The following table gives the band gaps for 10 crystals of space group P2_1/m. The values are results of PW91 calculations run in GPAW. The underlying structures are those obtained from an earlier relaxation with PBE. Mean atomic masses are also listed. They follow from the formula of each crystal rather than from the calculations.

```
crystal	mean atomic mass (u)	band gap (eV)
NbMoAs2	85	0.00
CoNiSiGe	55	0.00
NiPtSiGe	89	0.00
ZrTiSe4	76	0.34
Ag2CO3	46	0.50
ZrTiS4	45	0.63
MgSnO2	44	1.99
MgGeO2	32	2.34
ZrTiO4	34	2.82
NaHO	13	2.93
```

Descending one group of the periodic table in the series ZrTiO4 2.82 eV, ZrTiS4 0.63 eV, ZrTiSe4 0.34 eV, the band gap decreases at every step. Ordering the crystals by mean atomic mass shows that the band gap mostly runs the other way. Those with a higher mean atomic mass usually have a smaller band gap.

The trend does not hold for all pairs. The mean atomic mass of ZrTiSe4 is higher than that of CoNiSiGe (76 u against 55 u), but its band gap is larger (0.34 eV against 0.00 eV). Averaged over the 5 crystals that contain oxygen, the band gap is 2.12 eV. The average for the other crystals is 0.19 eV.